The data set contains 11 crystals of space group R3m. For each, the density of states near the Fermi level, density, band gap and volume per atom were calculated with HSE06, using the unnamed code.

```
crystal	DOS within 0.2 eV of the Fermi level (states/eV per atom)	density (g/cm³)	band gap (eV)	volume per atom (Å³)
CuGeAsSe	0.032	5.49	0.00	21.93
HgO	0.045	10.25	0.00	17.54
Ga3InBBi5	0.084	7.41	0.00	30.91
ZrHfCN	0.198	10.05	0.00	12.22
In2CuAu2Sb	0.310	9.99	0.00	22.40
In2Au2SnSb	0.315	9.63	0.00	24.83
In2Au2PdSb	0.357	10.41	0.00	22.65
BaNiCu2	0.400	6.37	0.00	21.07
Sr2ZnPt	0.455	5.38	0.00	33.65
Sr2HgPt	0.508	6.44	0.00	36.80
Sr2CdPt	0.518	5.45	0.00	36.79
```

As a tendency, the volume per atom is larger for crystals whose density of states near the Fermi level is higher. BaNiCu2 and Ga3InBBi5 run against the tendency: with a density of states near the Fermi level of 0.400 states/eV per atom against 0.084 states/eV per atom, BaNiCu2 has the higher density of states near the Fermi level, whereas its volume per atom, 21.07 Å³ against 30.91 Å³, is smaller. A second departure from the tendency appears in the comparison of ZrHfCN with CuGeAsSe. Here ZrHfCN has the higher density of states near the Fermi level (0.198 states/eV per atom versus 0.032 states/eV per atom), whereas its volume per atom, 12.22 Å³, is smaller than the 21.93 Å³ computed for CuGeAsSe. For Sr2ZnPt 33.65 Å³, Sr2CdPt 36.79 Å³, Sr2HgPt 36.80 Å³, where one element descends its group, every step brings an increase in the volume per atom. Within the table, the volume per atom is largest for Sr2HgPt, at 36.80 Å³, and smallest for ZrHfCN, at 12.22 Å³.